**Maximum shift of a host atom, outward shift of the neighbours and defect formation energy of point defects in crystals that contain tungsten**

Calculations with PBE in VASP 6.6.1 provide the maximum shift of a host atom, outward shift of the neighbours and defect formation energy of the 6 point defects in crystals that contain tungsten shown in the table below.

| crystal | crystal structure | defect | max. shift of a host atom (Å) | mean outward shift of neighbours (Å) | defect formation energy (eV) |
|---|---|---|---|---|---|
| WS3 | P4/ncc | W vacancy, cell of 31 atoms | 2.73 | −0.51 | 3.261 |
| TiW | CsCl type | W vacancy, cell of 31 atoms | 0.12 | −0.04 | 1.597 |
| NbAl10W | P312 | Al vacancy (site 3 of 5), cell of 35 atoms | 0.13 | −0.02 | 2.021 |
| WMo3N4 | P-3m1 | Mo vacancy (site 2 of 2), cell of 31 atoms | 0.10 | 0.00 | −0.119 |
| TiWC2 | R-3m | W-on-Ti antisite, cell of 28 atoms | 0.04 | 0.00 | 2.564 |
| CrWB8 | C2/m | B vacancy (site 1 of 4), cell of 29 atoms | 0.09 | 0.04 | 2.822 |

The defect formation energy and the maximum shift of a host atom show no discernible correlation here. The W vacancy in WS3 stands at the upper end of the range, with a defect formation energy of 3.261 eV, and the Mo vacancy in WMo3N4 at the lower end, with −0.119 eV.